We calculated minimum direct gaps for 10 crystals of four elements. The method was LDA, and the program was Quantum ESPRESSO. Structure relaxation was done separately, with r2SCAN. No calculation was needed for the mean atomic mass. The formula gives it.

| crystal | mean atomic mass (u) | minimum direct gap (eV) |
|---|---|---|
| KYSn2O6 (Amm2) | 46.1 | 2.199 |
| CaSn2PbO6 (Fm-3m) | 58.1 | 1.437 |
| HfSi2GeO8 (P3) | 36.3 | 4.516 |
| AlGaAg2Se4 (I-4) | 78.5 | 0.556 |
| Mg3CdSeS3 (Amm2) | 45.1 | 1.749 |
| HfCd4SnO8 (P2/m) | 62.5 | 0.904 |
| ScAl2B5N8 (Cm) | 16.6 | 2.656 |
| WSiSn2O8 (R3m) | 48.1 | 2.164 |
| Si2GeSnO8 (Pm) | 31.3 | 2.364 |
| HfGe4SnO8 (P2/m) | 51.1 | 1.677 |

Sorting by the mean atomic mass roughly sorts the crystals by the minimum direct gap in reverse. One exception involves KYSn2O6 and Mg3CdSeS3. Of the two, KYSn2O6 has the higher mean atomic mass, 46.1 u to 45.1 u. Its minimum direct gap, at 2.199 eV, is larger than the 1.749 eV of Mg3CdSeS3.